## Calculated work function, density of states near the Fermi level and surface energy of films with (100) faces that contain oxygen

Listed below are 9 films with (100) faces that contain oxygen together with their work function, density of states near the Fermi level and surface energy, as calculated with LDA using Quantum ESPRESSO.

```
crystal,crystal structure,film,work function (eV),DOS within 0.2 eV of the Fermi level (states/eV per atom),surface energy (J/m²)
VO2(100),P4_2/mnm,9.1 Å,5.949,0.6,1.01
Ca2CuCl2O2(100),I4/mmm,9.5 Å,4.693,0.2,1.04
TiWO4(100),I-4m2,3.9 Å,4.264,0.5,1.16
SrLaCuO4(100),I4mm,9.5 Å,4.376,0.3,1.31
TaRuO4(100),Cmmm,9.6 Å,4.842,0.8,1.68
NbWO4(100),Cmmm,3.5 Å,6.261,0.6,1.71
CoHgPd2O4(100),C2/m,5.9 Å,4.400,0.5,1.81
WO2(100),rutile,12.3 Å,6.207,0.3,2.17
Li3AlMo2O6(100),C2/m,4.5 Å,4.232,0.7,2.73
```

The surface energy and the density of states near the Fermi level show no clear relation in this table.